The following mean nearest-neighbour distance, effective hole mass, density and band gap values were obtained from VASP 6.6.1 calculations with PBE+D3(BJ). The set comprised 11 crystals of space group C2/m.

```
crystal      mean nearest-neighbour distance (Å)  hole mass (mₑ)  density (g/cm³)  band gap (eV)
CuPH2O2                                    1.573           4.149              3.1           1.06
WTeS                                       2.504           1.056              9.0           0.71
MoTeSe                                     2.589           1.453              7.6           0.62
HfPt2SnS8                                  2.429           0.653              6.5           0.59
Li2As3                                     2.442           0.540              3.7           0.51
ZrSn2S6                                    2.565           0.516              4.3           0.46
Zr3Se2S4                                   2.576           0.560              4.6           0.45
Zr4Hf3SnS16                                2.544           0.630              4.8           0.43
Hf4TiS10                                   2.496           0.592              5.7           0.40
NbBiBr8                                    2.604           0.534              4.9           0.40
Hf2TiS6                                    2.471           0.546              5.4           0.30
```

In most cases, the crystals with the larger band gap also showed the larger effective hole mass. Against the tendency, ZrSn2S6 shows a larger band gap than Hf4TiS10 (0.46 eV vs. 0.40 eV), while its effective hole mass is smaller (0.516 mₑ vs. 0.592 mₑ). The tendency also failed for Li2As3 compared with Zr4Hf3SnS16. The band gap was larger for Li2As3, at 0.51 eV against 0.43 eV for Zr4Hf3SnS16, and yet the effective hole mass of Li2As3, at 0.540 mₑ, was smaller than the 0.630 mₑ of Zr4Hf3SnS16. The band gap ranged from 0.30 eV for Hf2TiS6 to 1.06 eV for CuPH2O2.